### Calculated entropy at 298 K and Debye temperature for crystals that contain boron

The table lists the entropy at 298 K and Debye temperature of 12 crystals that contain boron, calculated with PET-OMAD-S in UPET. The mean atomic mass is taken from the formula, so it is not an output of the calculations.

<table>
<tr><th>crystal</th><th>structure</th><th>entropy at 298 K (J/(K·mol of atoms))</th><th>mean atomic mass (u)</th><th>elastic Debye temperature (K)</th></tr>
<tr><td>In3BP4</td><td>P-43m</td><td>27.43</td><td>59.90</td><td>347.9</td></tr>
<tr><td>In2BP3</td><td>I-4m2</td><td>26.27</td><td>55.56</td><td>348.7</td></tr>
<tr><td>InB3As4</td><td>P-43m</td><td>23.34</td><td>55.87</td><td>404.0</td></tr>
<tr><td>Sc3PbB</td><td>Pm-3m</td><td>29.93</td><td>70.58</td><td>410.7</td></tr>
<tr><td>LuNi2B2C</td><td>I4/mmm</td><td>20.92</td><td>54.33</td><td>447.6</td></tr>
<tr><td>AlB3As4</td><td>P-43m</td><td>20.03</td><td>44.89</td><td>510.5</td></tr>
<tr><td>CoW2B2</td><td>Immm</td><td>20.31</td><td>89.65</td><td>566.1</td></tr>
<tr><td>BAs</td><td>wurtzite</td><td>16.76</td><td>42.87</td><td>619.4</td></tr>
<tr><td>MgSnB2O6</td><td>R-3</td><td>13.32</td><td>26.06</td><td>684.6</td></tr>
<tr><td>RuB2</td><td>Fddd</td><td>13.01</td><td>40.90</td><td>771.2</td></tr>
<tr><td>Mg2HfB6</td><td>R-3m</td><td>12.63</td><td>32.44</td><td>812.7</td></tr>
<tr><td>ZrNb2B6</td><td>R-3m</td><td>12.95</td><td>37.99</td><td>839.4</td></tr>
</table>

The Debye temperature and the entropy at 298 K tend to move in opposite directions: a higher Debye temperature usually goes with a lower entropy at 298 K. Sc3PbB and In2BP3 break the pattern. The Debye temperature is 410.7 K for Sc3PbB and 348.7 K for In2BP3, yet the entropy at 298 K of Sc3PbB, 29.93 J/(K·mol of atoms), is higher than the 26.27 J/(K·mol of atoms) of In2BP3.

The 3 crystals that contain indium have a mean Debye temperature of 366.9 K, while the others have one of 629.1 K. The highest Debye temperature belongs to ZrNb2B6, at 839.4 K, while In3BP4 has the lowest, at 347.9 K.